**Calculated mean nearest-neighbour distance, minimum direct gap and electron affinity for films with (010) faces that contain phosphorus**

Each row gives one of 10 films with (010) faces that contain phosphorus, with the mean nearest-neighbour distance, minimum direct gap and electron affinity calculated with PBEsol in GPAW.

```json
[
  {"crystal": "Al2In3As2P3(010)", "crystal structure": "Cm", "film": "8.2 Å", "mean nearest-neighbour distance (Å)": 2.425, "minimum direct gap (eV)": 1.383, "electron affinity (eV)": 4.1},
  {"crystal": "Al4SbAs2P(010)", "crystal structure": "Cm", "film": "6.1 Å", "mean nearest-neighbour distance (Å)": 2.430, "minimum direct gap (eV)": 0.146, "electron affinity (eV)": 5.2},
  {"crystal": "In4AsP3(010)", "crystal structure": "Cm", "film": "8.4 Å", "mean nearest-neighbour distance (Å)": 2.524, "minimum direct gap (eV)": 1.407, "electron affinity (eV)": 3.9},
  {"crystal": "Al4As3P(010)", "crystal structure": "Cm", "film": "9.9 Å", "mean nearest-neighbour distance (Å)": 2.397, "minimum direct gap (eV)": 1.683, "electron affinity (eV)": 4.0},
  {"crystal": "AlIn3As2P2(010)", "crystal structure": "Cm", "film": "8.3 Å", "mean nearest-neighbour distance (Å)": 2.469, "minimum direct gap (eV)": 1.299, "electron affinity (eV)": 4.0},
  {"crystal": "In3SbAsP(010)", "crystal structure": "Imm2", "film": "8.7 Å", "mean nearest-neighbour distance (Å)": 2.612, "minimum direct gap (eV)": 0.649, "electron affinity (eV)": 4.1},
  {"crystal": "Al5InP6(010)", "crystal structure": "Cm", "film": "17.6 Å", "mean nearest-neighbour distance (Å)": 2.368, "minimum direct gap (eV)": 1.496, "electron affinity (eV)": 4.6},
  {"crystal": "Al2InP3(010)", "crystal structure": "Imm2", "film": "17.8 Å", "mean nearest-neighbour distance (Å)": 2.383, "minimum direct gap (eV)": 1.579, "electron affinity (eV)": 4.6},
  {"crystal": "Al6As5P(010)", "crystal structure": "Cm", "film": "18.0 Å", "mean nearest-neighbour distance (Å)": 2.417, "minimum direct gap (eV)": 1.411, "electron affinity (eV)": 4.5},
  {"crystal": "AlIn2Sb2P(010)", "crystal structure": "Imm2", "film": "11.0 Å", "mean nearest-neighbour distance (Å)": 2.611, "minimum direct gap (eV)": 0.348, "electron affinity (eV)": 4.3}
]
```

Where the mean nearest-neighbour distance is larger, the minimum direct gap is usually smaller. One exception is In4AsP3(010). It has a larger mean nearest-neighbour distance than Al4SbAs2P(010), 2.524 Å against 2.430 Å, but a larger minimum direct gap, 1.407 eV against 0.146 eV. Of the crystals listed, In3SbAsP(010) has the largest mean nearest-neighbour distance, at 2.612 Å, and Al5InP6(010) the smallest, at 2.368 Å.